Calculations with PET-OMat-S in UPET 0.3.1 provide the surface energy and mean nearest-neighbour distance of the 16 films with (110) faces gathered in the table below.

\begin{tabular}{lrrrr}
\hline
crystal & crystal structure & film & surface energy (J/m²) & mean nearest-neighbour distance (Å) \\
\hline
NiSi(110) & Pmmn & 8.8 Å & 1.0 & 2.32 \\
Ni(110) & fcc & 9.9 Å & 2.4 & 2.41 \\
CdGeP2(110) & I-42d & 8.1 Å & 0.6 & 2.38 \\
TiVN2(110) & P4/mmm & 4.1 Å & 0.9 & 2.02 \\
Ti2Cd(110) & I4/mmm & 10.1 Å & 1.5 & 2.82 \\
Ta2VC3(110) & I4/mmm & 4.4 Å & 1.4 & 2.10 \\
NbInNi2(110) & P4/mmm & 8.9 Å & 1.3 & 2.55 \\
Ni4W(110) & I4/m & 8.0 Å & 2.6 & 2.49 \\
MgZnTe2(110) & I-42d & 11.1 Å & 0.3 & 2.68 \\
YBi(110) & rock salt & 13.2 Å & 0.9 & 3.12 \\
Nb(110) & bcc & 11.7 Å & 2.0 & 2.79 \\
Al2CoAg(110) & P4/mmm & 6.1 Å & 1.4 & 2.54 \\
FeCoNiPt(110) & Pmm2 & 4.2 Å & 1.8 & 2.46 \\
Al(110) & fcc & 4.3 Å & 1.0 & 2.84 \\
TiTaCoRu(110) & P4mm & 6.5 Å & 2.1 & 2.58 \\
FeRh(110) & CsCl type & 8.5 Å & 1.9 & 2.56 \\
\hline
\end{tabular}

The highest surface energy in the table belongs to Ni4W(110) and the lowest to MgZnTe2(110), the two values being 2.6 J/m² and 0.3 J/m². In this table the surface energy does not follow the mean nearest-neighbour distance in any evident manner.